# Defect formation energy and outward shift of the neighbours of nitrogen vacancies: calculated values

I ran MACE-MPA-0 calculations in MACE 0.3.16 for 10 nitrogen vacancies, and the table gives their defect formation energy and outward shift of the neighbours.

| crystal | crystal structure | defect | defect formation energy (eV) | mean outward shift of neighbours (Å) |
|---|---|---|---|---|
| MgGeN2 | P3m1 | N vacancy (next to 1 Ge), cell of 35 atoms | 1.061 | −0.231 |
| TiPN3 | Amm2 | N vacancy (next to 1 P), cell of 29 atoms | 1.829 | −0.177 |
| Si2GeN4 | Pm | N vacancy (site 5 of 8), cell of 27 atoms | 4.762 | −0.057 |
| AlGa2N3 | P3m1 | N vacancy (site 2 of 6), cell of 47 atoms | 5.522 | −0.036 |
| Si5GeN8 | R-3m | N vacancy (next to 1 Ge and 3 Si), cell of 27 atoms | 4.109 | −0.034 |
| Nb2WCN2 | Amm2 | N vacancy (next to 2 Nb and 4 W), cell of 29 atoms | 2.097 | −0.023 |
| AlGa5PN5 | R3 | N vacancy (site 1 of 3), cell of 23 atoms | 2.256 | 0.017 |
| ScInN2 | R-3m | N vacancy, +2% biaxial strain in the (0001) plane, cell of 27 atoms | 2.081 | 0.024 |
| HfNbN2 | P-3m1 | N vacancy (next to 6 Hf), cell of 31 atoms | 2.985 | 0.028 |
| Sc3InN4 | Cmmm | N vacancy (next to 2 In and 4 Sc), cell of 31 atoms | 2.504 | 0.037 |

Knowing the outward shift of the neighbours of a crystal in this set says little about its defect formation energy. Crystals that contain germanium (3 of them) average −0.107 Å in outward shift of the neighbours, while the others average −0.019 Å.

The defects carry no charge, and each energy is for exchange of atoms with the pure elements.